## Results for crystals of space group Cm: volume per atom, density of states near the Fermi level and Fermi velocity

We calculate volume per atom, density of states near the Fermi level and Fermi velocity for 6 crystals of space group Cm with PBE, using VASP, and list them below.

```
crystal,volume per atom (Å³),DOS within 0.2 eV of the Fermi level (states/eV per atom),mean Fermi velocity (×10⁵ m/s)
Bi2TeC,25.72,0.16,4.397
Ni2PI,18.28,0.67,3.619
CoNiPd2,13.28,1.24,2.511
TaNbCN,11.24,0.53,3.342
B2AsN,10.91,0.20,4.961
TaVCN,10.20,0.67,2.444
```

The highest density of states near the Fermi level belongs to CoNiPd2 (1.24 states/eV per atom), the lowest to Bi2TeC (0.16 states/eV per atom). A higher Fermi velocity mostly comes with a lower density of states near the Fermi level. Exceptions exist, among them Ni2PI and TaNbCN. The Fermi velocity of Ni2PI is higher (3.619 ×10⁵ m/s versus 3.342 ×10⁵ m/s), while its density of states near the Fermi level is higher (0.67 states/eV per atom versus 0.53 states/eV per atom).